**Indium-doped crystals and their computed distance to the site's neighbours and change in volume per atom**

For 9 indium-doped crystals I ran N12 calculations in VASP. The table shows the resulting distance to the site's neighbours and change in volume per atom.

| crystal | crystal structure | defect | mean distance to neighbours (Å) | change in volume (%) |
|---|---|---|---|---|
| Ta2GaC | P6_3/mmc | In-doped, cell of 32 atoms | 2.98 | 1.22 |
| Cu2ZnSnSe4 | I-42m | In-doped, cell of 40 atoms | 2.60 | 3.01 |
| HgSe | zinc blende | In-doped, cell of 32 atoms | 2.63 | 0.80 |
| PbO2 | Pa-3 | In-doped, cell of 24 atoms | 2.18 | −0.73 |
| MgAg2SnTe4 | I-42m | In-doped, cell of 40 atoms | 2.84 | 0.83 |
| Cu2HgGeS4 | I-42m | In-doped, cell of 32 atoms | 2.52 | 0.75 |
| Cu2HgSnSe4 | I-42m | In-doped, cell of 40 atoms | 2.59 | −0.19 |
| Zn3N2 | Ia-3 | In-doped, cell of 40 atoms | 2.18 | 2.26 |
| AlAgO2 | P6_3/mmc | In-doped, cell of 32 atoms | 2.09 | 4.31 |

The distance to the site's neighbours ranges from 2.09 Å for In-doped AlAgO2 up to 2.98 Å for In-doped Ta2GaC. In this set, the change in volume per atom and the distance to the site's neighbours don't seem to be connected in any obvious way.